Consider the 12 crystals of four elements in the table below, whose volume per atom and transverse speed of sound have been obtained from LDA calculations run in Quantum ESPRESSO 7.5.

| crystal | volume per atom (Å³) | transverse speed of sound (km/s) |
|---|---|---|
| YSc2AlN4 (P2/m) | 11.123 | 5.45 |
| SrLaCu4Si4 (Cmmm) | 16.232 | 3.38 |
| Mg2SiGeO6 (R3) | 9.038 | 5.13 |
| Sc2AlInN4 (P2/m) | 10.577 | 4.93 |
| Y2ScAlN4 (Cmmm) | 12.134 | 4.91 |
| YSc2InN4 (Pmm2) | 12.006 | 4.65 |
| BaGaO2F (P4/mmm) | 12.417 | 3.58 |
| SrCaBrN (P2/m) | 21.080 | 2.90 |
| YAlIn2N4 (P2/m) | 11.766 | 3.90 |
| ScAlGa2N4 (Cmmm) | 9.346 | 5.20 |
| Mg2TiSiO6 (R3) | 9.218 | 5.21 |
| BaSrTi2O6 (Fm-3m) | 11.900 | 4.64 |

If we order the crystals by volume per atom, the transverse speed of sound mostly decreases along the list, so a larger volume per atom tends to come with a lower transverse speed of sound. A case that runs against it is YSc2AlN4, whose volume per atom of 11.123 Å³ exceeds the 9.038 Å³ of Mg2SiGeO6, while its transverse speed of sound of 5.45 km/s is higher than the value for Mg2SiGeO6, 5.13 km/s. The transverse speed of sound is highest for YSc2AlN4, at 5.45 km/s, and lowest for SrCaBrN, at 2.90 km/s.

We should expect the volumes from LDA to be slightly too small and the densities correspondingly slightly too high.